Calculated c-axis Drude plasma energy and elastic constant C11 for crystals of space group P4/mmm

The table gives c-axis Drude plasma energy and elastic constant C11 for 17 crystals of space group P4/mmm, calculated with PBEsol in VASP 6.6.1.

\begin{tabular}{lrr}
\hline
crystal & c-axis Drude plasma energy (eV) & C11 (GPa) \\
\hline
PdRu & 8.2 & 432.5 \\
NbVMo2 & 8.2 & 343.7 \\
AuPt & 6.6 & 318.0 \\
ZrTaC2 & 6.6 & 546.9 \\
Zr2CN & 6.4 & 491.3 \\
Co2RuMo & 5.8 & 457.2 \\
Pt2WMo & 5.5 & 622.8 \\
AlRh2W & 5.2 & 509.5 \\
Al3Cu2Rh & 4.8 & 155.7 \\
Al3Rh2Ru & 4.6 & 377.1 \\
NbCu2Ir & 3.8 & 293.9 \\
NiRuSi2 & 3.8 & 352.9 \\
Al3Co2Ir & 3.7 & 326.6 \\
Nb2CuRu & 3.6 & 269.7 \\
Ti3Cu2W & 3.6 & 213.6 \\
Y3Zn2Ag & 2.7 & 99.2 \\
Y3Zn2Pd & 2.7 & 119.5 \\
\hline
\end{tabular}

Elastic constant C11 ranges from 99.2 GPa for Y3Zn2Ag to 622.8 GPa for Pt2WMo. Broadly, elastic constant C11 rises with c-axis Drude plasma energy. NbVMo2 and AlRh2W go against this tendency. The c-axis Drude plasma energy of NbVMo2 is 8.2 eV and that of AlRh2W is 5.2 eV, but the elastic constant C11 of NbVMo2, 343.7 GPa, is lower than that of AlRh2W, 509.5 GPa. For the 3 crystals that contain molybdenum, the elastic constant C11 averages 474.6 GPa. The remaining crystals average 321.9 GPa.